# Table: formation energy, volume per atom and lattice parameter b of crystals of space group I2_12_12_1 that contain arsenic

This table gives calculated values of the formation energy, volume per atom and lattice parameter b for 14 crystals of space group I2_12_12_1 that contain arsenic. All calculations were carried out with PBE in the unnamed code.

```
crystal   formation energy (eV/atom)  volume per atom (Å³)  b (Å)
GaAuAsCl                      −0.323                  27.9   6.63
GaAgAsCl                      −0.312                  26.3   6.49
In2SbAs                       −0.169                  32.9   6.42
GaInSbAs                      −0.188                  29.7   6.21
CdSnAsP                       −0.125                  27.7   6.12
In4AsP3                       −0.239                  27.2   6.02
LiGaAsCl                      −0.752                  23.6   5.99
AlGaSbAs                      −0.276                  26.7   5.99
GaCuAsCl                      −0.275                  23.2   5.95
GaInAsP                       −0.301                  24.9   5.86
ZnGeAsP                       −0.191                  21.9   5.64
AlGaAsP                       −0.471                  22.2   5.62
Al4AsP3                       −0.597                  21.5   5.56
GaInAsN                        0.030                  19.4   5.42
```

The lattice parameter b ranges from 5.42 Å for GaInAsN to 6.63 Å for GaAuAsCl. There is a general tendency for the lattice parameter b to rise with the volume per atom: a larger volume per atom mostly goes with a larger lattice parameter b. The trend does not hold everywhere. Compare CdSnAsP and GaAgAsCl, with a volume per atom of 27.7 Å³ and 26.3 Å³ respectively. Although CdSnAsP has the larger volume per atom, its lattice parameter b of 6.12 Å is smaller than the 6.49 Å found for GaAgAsCl.